Calculated volume per atom, density and formation energy of crystals that contain tantalum

The volume per atom, density and formation energy below were calculated for 8 crystals that contain tantalum with RPBE, using SIESTA. Mean atomic masses are fixed by the formulas and need no calculation.

| crystal | structure | volume per atom (Å³) | density (g/cm³) | mean atomic mass (u) | formation energy (eV/atom) |
|---|---|---|---|---|---|
| Ta2VN3 | P-6m2 | 10.4 | 12.1 | 75.81 | −1.1450 |
| TaMn2 | P6_3/mmc | 13.4 | 12.0 | 96.94 | −0.1927 |
| TaNbO5 | Pmn2_1 | 14.5 | 5.8 | 50.55 | −2.7332 |
| TaCu | CsCl type | 15.4 | 13.1 | 122.25 | 0.2250 |
| TiTaAl6 | Cmmm | 16.1 | 5.0 | 48.84 | −0.3647 |
| TaRhW2 | P4/mmm | 16.5 | 16.4 | 162.88 | 0.0323 |
| TaWMo2 | P2/m | 16.7 | 13.9 | 139.17 | −0.0852 |
| Ta2O5 | I4/mmm | 19.4 | 5.4 | 63.13 | −2.6666 |

No clear link between volume per atom and mean atomic mass appears here. The largest volume per atom belongs to Ta2O5 (19.4 Å³), the smallest to Ta2VN3 (10.4 Å³).

Densities from RPBE are usually slightly too low, because its volumes are slightly larger than measured.